### The maximum gap near the Fermi level, substitution energy and change in volume per atom of lithium-doped crystals as calculated

This table holds calculated maximum gap near the Fermi level, substitution energy and change in volume per atom for 8 lithium-doped crystals. I ran the calculations in the unnamed plane-wave code at the r2SCAN+D3(BJ) level.

```
crystal,crystal structure,defect,max. gap near the Fermi level (eV),substitution energy (eV),change in volume (%)
AlN,wurtzite,"Li-doped, cell of 72 atoms",4.22,6.2,0.46
SiC,zinc blende,"Li-doped, cell of 54 atoms",0.40,5.5,0.86
GaSe,P-6m2,"Li-doped, cell of 32 atoms",0.62,0.7,0.63
BeCdSn2As4,I-42m,"Li-doped, cell of 40 atoms",0.32,0.4,1.20
Mg3BiSb,P3m1,"Li-doped, −0.8% biaxial strain in the (0001) plane, cell of 30 atoms",0.52,-0.1,-0.25
Zn4BeTe2Se3,Imm2,"Li-doped, cell of 30 atoms",1.75,-0.3,-0.37
Na2O,antifluorite,"Li-doped, cell of 48 atoms",2.77,-0.4,-1.18
Zn3N2,Ia-3,"Li-doped, cell of 40 atoms",0.33,-0.5,-0.75
```

I find that a higher substitution energy usually goes with a larger change in volume per atom here. I note Li-doped AlN and Li-doped BeCdSn2As4 as one departure from the rule. The substitution energy of Li-doped AlN (6.2 eV) is higher than that of Li-doped BeCdSn2As4 (0.4 eV), and still its change in volume per atom, 0.46 %, is smaller than 1.20 %. The defects are neutral, and their energies are for atoms exchanged with the pure elements.